**Exercise on crystals that contain carbon: Debye temperature, shear modulus and formation energy**

For this exercise we calculated the Debye temperature, shear modulus and formation energy of 10 crystals that contain carbon with PET-MAD-S 1.6, using UPET 0.3.1, and collected the results in the table. Unlike the other values, the mean atomic mass needs no calculation beyond the formula.

| crystal | elastic Debye temperature (K) | shear modulus (GPa) | mean atomic mass (u) | formation energy (eV/atom) |
|---|---|---|---|---|
| TaNb2CN2 (C2) | 650.4 | 197.6 | 67.80 | -1.10 |
| Ta2W2C3N (Fmm2) | 520.6 | 182.1 | 97.45 | -0.53 |
| NbMoCN (Pmm2) | 686.4 | 175.0 | 53.72 | -0.68 |
| Hf3C2N (C2/m) | 515.8 | 169.8 | 95.58 | -1.46 |
| Sc4CN3 (Pm-3m) | 862.3 | 148.3 | 29.23 | -1.74 |
| TaSi4C5 (R3m) | 765.5 | 142.1 | 35.33 | -0.20 |
| ZrHf3SiCN2 (Pm) | 455.2 | 113.9 | 86.85 | -1.20 |
| Sc3SnC (Pm-3m) | 493.1 | 75.3 | 53.12 | -0.92 |
| TiSnC2 (P-4m2) | 453.4 | 59.8 | 47.65 | 0.23 |
| Ge2Pb5C3 (P3m1) | 198.4 | 24.9 | 121.73 | 1.08 |

The Debye temperature is highest for Sc4CN3, at 862.3 K, and lowest for Ge2Pb5C3, at 198.4 K. Crystals with a higher Debye temperature mostly have a higher shear modulus as well, although this is a tendency rather than a strict rule. Sc4CN3 and TaNb2CN2 go against this. The Debye temperature is higher for Sc4CN3 (862.3 K) than for TaNb2CN2 (650.4 K), whereas the shear modulus of Sc4CN3, 148.3 GPa, is lower than that of TaNb2CN2, 197.6 GPa. Compare also TaSi4C5 with Ta2W2C3N. With 765.5 K against 520.6 K, TaSi4C5 has the higher Debye temperature, while its shear modulus is lower: 142.1 GPa for TaSi4C5 and 182.1 GPa for Ta2W2C3N.